This table covers 14 crystals that contain sulfur. The columns give Debye temperature, formation energy, Young's modulus and mean nearest-neighbour distance, calculated with PET-OMat-S using UPET 0.3.1.

```
crystal	elastic Debye temperature (K)	formation energy (eV/atom)	Young's modulus (GPa)	mean nearest-neighbour distance (Å)
Hg5SeS4 (I-4m2)	167	-0.135	44	2.61
Pb4TeS3 (Pm-3m)	193	-0.452	62	3.09
Cd6TeSeS4 (P3m1)	195	-0.589	42	2.60
Li3VS4 (P-43m)	209	-1.125	14	2.28
Na6B2Se5S (P1)	214	-0.826	25	2.36
MgZnCd2Te2S2 (P1)	215	-0.698	47	2.52
Ga2HgS4 (I-4)	248	-0.545	54	2.35
InTlCu2S4 (I-4)	249	-0.363	62	2.38
AlGa2InS6 (R3)	312	-0.614	69	2.42
NaInS2 (R-3m)	314	-0.879	68	2.73
Zn5SeS4 (R3m)	334	-0.790	84	2.37
ZnS (wurtzite)	360	-0.818	90	2.36
Sc3MnS4 (Pm-3m)	427	-1.544	109	2.60
YNbCS (R3m)	487	-0.986	203	2.40
```

Of all entries, YNbCS has the highest Young's modulus (203 GPa). Li3VS4 has the lowest (14 GPa). As a tendency, a higher Debye temperature goes with a higher Young's modulus. Li3VS4 and Hg5SeS4 go against the tendency. The Debye temperature is higher for Li3VS4, at 209 K against 167 K. Its Young's modulus is still lower, at 14 GPa against 44 GPa.